# Calculated net spin moments per atom of crystals of three elements

This report covers 16 crystals of three elements. Their net spin moments per atom were obtained from RPBE calculations carried out in SIESTA and are given in the following table. Structural relaxation had been carried out in advance with PBE, and the resulting geometries were used as given. The mean atomic mass listed in the table is not a result of the calculations but follows directly from the chemical formula.

```
crystal    structure  mean atomic mass (u)  net moment per atom (μB)
FeMo3N4         P2/m                    50                     0.370
Cr3WO8            Pm                    39                     0.627
Mn2NiO3        P-3m1                    36                     0.000
SrFe4Sb12       Im-3                   104                     0.112
MnFe2Ni9       P-3m1                    58                     1.240
Mn2CoO3        P-3m1                    36                     0.000
MnFe7N2       P4/mmm                    47                     2.106
FeNi2Pt         P2/m                    92                     1.165
K2ReI6         Fm-3m                   114                     0.333
ScMnO3          R-3c                    30                     0.800
In2Cu2O5    P6_3/mmc                    49                     0.215
Mn2FeO3        P-3m1                    36                     0.000
MnFeNi6       P4/mmm                    58                     1.260
Fe4PdRu         Cmme                    72                     1.945
Mn2SeS          C222                    55                     0.000
LiCoF4        P2_1/c                    24                     0.667
```

The 8 crystals that contain iron have a mean net spin moment per atom of 1.025 μB, compared with 0.330 μB for the others. The values of net spin moment per atom and mean atomic mass do not appear to be related in any systematic way here.